The entries of the following table give the density, Young's modulus and Debye temperature of 20 crystals that contain germanium, as computed with PET-MAD-S 1.6 in UPET.

| crystal | structure | density (g/cm³) | Young's modulus (GPa) | elastic Debye temperature (K) |
|---|---|---|---|---|
| Ge3SnF8 | C2 | 4.05 | 17.32 | 167 |
| GeSn2Pb | Pmm2 | 6.34 | 46.71 | 174 |
| Si3Ge4Pb2C | R3m | 5.84 | 51.73 | 213 |
| Ge4Te3Se | Cm | 5.79 | 54.45 | 217 |
| ThCu2Ge2 | P4/nmm | 9.58 | 100.78 | 255 |
| SiGe3Sn2 | Imm2 | 5.12 | 81.77 | 281 |
| Si3Ge5Pb2 | C2 | 5.73 | 88.84 | 281 |
| SiGe6Sn4C | Cm | 5.49 | 93.31 | 299 |
| TiPtGe2 | Pmn2_1 | 9.64 | 139.58 | 306 |
| GeSn2N4 | P2_1/m | 5.69 | 115.64 | 369 |
| PdRuSiGe | P2_1 | 9.21 | 196.12 | 394 |
| SiGe | zinc blende | 3.91 | 118.29 | 415 |
| TaNbGe4 | F222 | 9.73 | 244.65 | 422 |
| Nb2GeSe | Imm2 | 7.93 | 220.51 | 423 |
| Hf2GeN4 | I-42d | 9.17 | 252.90 | 470 |
| Si7Ge3 | R3m | 3.30 | 126.30 | 471 |
| Si11Ge | P3m1 | 2.59 | 135.74 | 556 |
| Si8GeC3 | Cm | 2.89 | 141.86 | 582 |
| Si12GeC3 | R3 | 3.15 | 174.79 | 637 |
| Si3Ge3N8 | C2 | 4.75 | 337.41 | 805 |

The Debye temperature and the Young's modulus broadly rise together. Where the Debye temperature is higher, the Young's modulus is usually higher too. Comparing Si7Ge3 with PdRuSiGe shows a departure from the tendency: Si7Ge3 has the higher Debye temperature (471 K versus 394 K) but the lower Young's modulus (126.30 GPa versus 196.12 GPa). A further exception is found in Si11Ge and TaNbGe4. With 556 K, Si11Ge has a higher Debye temperature than TaNbGe4, which has 422 K, but the Young's modulus of Si11Ge, 135.74 GPa, is lower than the 244.65 GPa of TaNbGe4. Of the crystals listed, Si3Ge3N8 has the highest Young's modulus (337.41 GPa), while the lowest Young's modulus belongs to Ge3SnF8 (17.32 GPa). Separating the table into the 3 crystals that contain nitrogen and the rest gives mean values of the Young's modulus of 235.32 GPa and 119.57 GPa respectively.